For 10 crystals of three elements, the table gives minimum direct gaps. Everything in it was computed with HSE06 in the unnamed plane-wave code. Structural relaxation was done separately, with PBE, before any of these values were calculated. The mean atomic mass column comes straight from the formula, not from the calculations.

```
crystal  structure  mean atomic mass (u)  minimum direct gap (eV)
Li2GeS3         Cc                 30.45                     3.47
Ge5SnN8         Pm                 42.42                     2.72
ZnGeO2        P3m1                 42.50                     1.63
TaVO5         C2/m                 44.56                     2.47
ZrHfO4        R-3m                 55.62                     5.21
LaY4N5        R-3m                 56.46                     1.30
MgSn3O4         Cm                 55.55                     1.93
TiSiC2       P-4m2                 24.99                     1.62
CdSiO3      Pmn2_1                 37.70                     3.42
Sc2GaN3       Immm                 33.61                     2.85
```

Of all the crystals listed, ZrHfO4 has the largest minimum direct gap and LaY4N5 the smallest minimum direct gap: 5.21 eV and 1.30 eV, respectively. In this set, knowing the mean atomic mass doesn't tell you much about the minimum direct gap. Compare ZrHfO4 (mean atomic mass 55.62 u, minimum direct gap 5.21 eV) with LaY4N5 (mean atomic mass 56.46 u, minimum direct gap 1.30 eV): close in the first, clearly apart in the second.